## Calculated Young's modulus, elastic constant C12 and lattice parameter c for crystals of space group P-31m that contain carbon

The table below lists the Young's modulus, elastic constant C12 and lattice parameter c of 6 crystals of space group P-31m that contain carbon, all calculated with PBEsol in the unnamed plane-wave code.

| crystal | Young's modulus (GPa) | C12 (GPa) | c (Å) |
|---|---|---|---|
| Mn2FeP6C6 | 78 | 72 | 7.1765 |
| Mn2FeC6N6 | 86 | 45 | 6.4163 |
| Nb6CN2 | 331 | 181 | 4.9443 |
| Ta6CN2 | 375 | 202 | 4.9101 |
| Ta2C | 388 | 190 | 4.8922 |
| V6CN2 | 363 | 185 | 4.4909 |

If we sort by lattice parameter c, Mn2FeP6C6 comes out on top with 7.1765 Å and V6CN2 ends up last with 4.4909 Å. Now compare lattice parameter c with Young's modulus. On the whole, the crystals with a larger lattice parameter c are the ones whose Young's modulus is lower. A departure from this is found for Ta6CN2 and V6CN2. Although the lattice parameter c of Ta6CN2 is larger (4.9101 Å versus 4.4909 Å), its Young's modulus is higher (375 GPa versus 363 GPa). Now follow one element down its group in the periodic table: V6CN2 4.4909 Å, Nb6CN2 4.9443 Å, Ta6CN2 4.9101 Å. The lattice parameter c does not change in one direction all the way.